For 12 crystals that contain antimony, formation energies were calculated with PBE+D3(BJ) in VASP 6.6.1. The table sums up what came out. Unlike the other columns, mean atomic mass follows from the chemical formula alone.

```
crystal	mean atomic mass (u)	formation energy (eV/atom)
TaSbH8 (Pmmm)	31.08	0.322
Sc3B5Sb8 (P3m1)	72.69	0.220
GaSbSe2S (Pm)	76.30	-0.389
CaSbSe3 (R-3)	79.75	-0.759
Ga2Sb2TeSe4S (Pm)	85.85	-0.315
Sb4Te3SeS2 (P1)	101.29	-0.180
In3Sb3Te5SeS3 (Cm)	101.53	-0.290
BiSb3Te3S3 (R3m)	105.32	-0.216
Bi2Sb2Se5S (Pm)	108.84	-0.340
HfSbCl (P3m1)	111.90	-0.880
NiSbTe4 (P2/m)	115.14	-0.114
BiSbAs2I2 (P-6m2)	122.40	0.173
```

The highest formation energy in the table belongs to TaSbH8, at 0.322 eV/atom, and the lowest to HfSbCl, at -0.880 eV/atom. We could not find any clear link between formation energy and mean atomic mass in these results.